# Values of density of states near the Fermi level, change in volume per atom and distance to the site's neighbours in a set of germanium-doped crystals

For 11 germanium-doped crystals, the density of states near the Fermi level, change in volume per atom and distance to the site's neighbours were calculated with r2SCAN using the unnamed code, and the results are collected below.

```
crystal     crystal structure                      defect  DOS within 0.4 eV of the Fermi level (states/eV per atom)  change in volume (%)  mean distance to neighbours (Å)
ThAl4C4                  I4/m  Ge-doped, cell of 27 atoms                                                      0.071                  0.14                            2.000
Al6Ga2P3N5                R3m  Ge-doped, cell of 48 atoms                                                      0.086                  0.13                            2.314
Al5GaAs3N3               P3m1  Ge-doped, cell of 48 atoms                                                      0.090                 -0.25                            2.381
AlGaPN                    R3m  Ge-doped, cell of 28 atoms                                                      0.098                  1.97                            2.490
CuSn2Sb3                   Cc  Ge-doped, cell of 36 atoms                                                      0.125                 -1.07                            2.713
Cu3Sn                P6_3/mmc  Ge-doped, cell of 24 atoms                                                      0.266                 -1.84                            2.649
Pd5SnP                 P4/mmm  Ge-doped, cell of 28 atoms                                                      0.394                 -1.02                            2.804
GaFeCo2               Heusler  Ge-doped, cell of 32 atoms                                                      0.397                  0.04                            2.439
Ti2GaN               P6_3/mmc  Ge-doped, cell of 32 atoms                                                      0.419                 -0.27                            2.872
TiAl3              Cu3Au type  Ge-doped, cell of 32 atoms                                                      0.528                 -0.03                            2.800
Co                        hcp  Ge-doped, cell of 36 atoms                                                      0.832                  1.09                            2.511
```

Crystals with a higher density of states near the Fermi level tend to have a larger distance to the site's neighbours as well. Compared with Ge-doped Pd5SnP, Ge-doped Co has a higher density of states near the Fermi level (0.832 states/eV per atom versus 0.394 states/eV per atom) and yet a smaller distance to the site's neighbours (2.511 Å versus 2.804 Å). For the 5 crystals that contain aluminium, the mean density of states near the Fermi level comes to 0.175 states/eV per atom. The other crystals average 0.405 states/eV per atom.